Ionisation energy, mean nearest-neighbour distance, surface energy and electron affinity in a set of films that contain yttrium

The table lists 14 films that contain yttrium with their ionisation energy, mean nearest-neighbour distance, surface energy and electron affinity, calculated with PBEsol in VASP 6.6.1.

| crystal | crystal structure | film | ionisation energy (eV) | mean nearest-neighbour distance (Å) | surface energy (J/m²) | electron affinity (eV) |
|---|---|---|---|---|---|---|
| YNbO4(010) | P2/c | 10.8 Å | 7.1 | 1.9305 | 1.44 | 3.915 |
| YTaO4(100) | P2_1 | 15.3 Å | 6.8 | 2.0117 | 1.23 | 3.978 |
| YAlO3(11-20) | R-3c | 5.3 Å | 6.4 | 1.9122 | 1.33 | 2.341 |
| YScO3(11-20) | R3c | 8.3 Å | 5.9 | 2.0766 | 1.30 | 2.313 |
| YWN3(001) | C2/c | 5.8 Å | 5.3 | 1.9363 | 1.34 | 3.655 |
| Y2Si3N4O3(100) | P-42_1m | 11.4 Å | 4.6 | 1.7545 | 2.60 | 3.006 |
| YZnPO(11-20) | R-3m | 9.6 Å | 4.2 | 2.2650 | 1.06 | 2.973 |
| YCuSO(11-20) | R3m | 5.7 Å | 3.9 | 2.1191 | 0.97 | 2.433 |
| Y2O3(010) | Pccn | 18.2 Å | 3.9 | 2.1536 | 0.73 | 1.867 |
| Y2Ni2BiSb(11-20) | R3m | 8.9 Å | 3.6 | 2.6216 | 1.35 | 3.483 |
| YSc4N5(110) | C2/m | 9.1 Å | 3.5 | 2.0908 | 2.59 | 2.921 |
| YScInN3(100) | C2/m | 9.8 Å | 3.3 | 2.1495 | 2.28 | 2.506 |
| YN(001) | rock salt | 12.1 Å | 3.3 | 2.3532 | 1.13 | 3.167 |
| GdY2N3(11-20) | P-3m1 | 3.4 Å | 2.5 | 2.1505 | 1.66 | 1.870 |

- Of all entries, Y2Ni2BiSb(11-20) has the largest mean nearest-neighbour distance (2.6216 Å) and Y2Si3N4O3(100) has the smallest (1.7545 Å).
- Comparing any two crystals, the one with the larger mean nearest-neighbour distance usually has the lower ionisation energy.
- The tendency does not hold for YTaO4(100) and Y2Si3N4O3(100). Although YTaO4(100) has the larger mean nearest-neighbour distance, 2.0117 Å compared with 1.7545 Å, its ionisation energy of 6.8 eV is higher than the 4.6 eV of Y2Si3N4O3(100).
- Another exception is YZnPO(11-20) compared with YSc4N5(110). Although YZnPO(11-20) has the larger mean nearest-neighbour distance, 2.2650 Å against 2.0908 Å for YSc4N5(110), it has a higher ionisation energy: 4.2 eV against 3.5 eV.
- YScO3(11-20) and YSc4N5(110) show that a similar mean nearest-neighbour distance need not mean a similar ionisation energy. The mean nearest-neighbour distances are 2.0766 Å and 2.0908 Å, the ionisation energies 5.9 eV and 3.5 eV.